# Crystals of space group P3m1 and their volume per atom and density

Below you will find 18 crystals of space group P3m1. Their volume per atom and density were computed with PBEsol in VASP 6.6.1.

| crystal | volume per atom (Å³) | density (g/cm³) |
|---|---|---|
| Si11C | 18.4 | 2.4 |
| V2Si3C5 | 10.7 | 3.8 |
| Y3AlN4 | 15.8 | 4.6 |
| Zn6TeSeS4 | 21.1 | 4.8 |
| Al2InAsN2 | 15.0 | 5.0 |
| YScGa2N4 | 13.6 | 5.0 |
| Ba3SrTaNbSe9 | 30.5 | 5.4 |
| La2YSc3O9 | 12.9 | 5.5 |
| InB2As3 | 17.7 | 5.6 |
| Cd6TeSe5 | 29.2 | 5.7 |
| GaB2SbN2 | 11.7 | 5.7 |
| Mn2HgTe2Se | 29.6 | 6.0 |
| GeSnC2 | 14.3 | 6.3 |
| ScAuSe2 | 24.6 | 6.8 |
| NiTeSe | 19.3 | 7.6 |
| GaCo3Cu4 | 11.4 | 9.1 |
| Cu2Ag2Au3Sn2 | 17.0 | 12.7 |
| CoNiPt2 | 13.1 | 16.1 |

In this table there is no clear relation between volume per atom and density. A useful relation to keep in mind: density (g/cm³) = 1.6605 × mean atomic mass (u) / volume per atom (Å³). The largest volume per atom in the table belongs to Ba3SrTaNbSe9 (30.5 Å³). The smallest volume per atom belongs to V2Si3C5 (10.7 Å³). Compare La2YSc3O9 and CoNiPt2. Their volume per atom is close (12.9 Å³ versus 13.1 Å³), while their density is not (5.5 g/cm³ versus 16.1 g/cm³).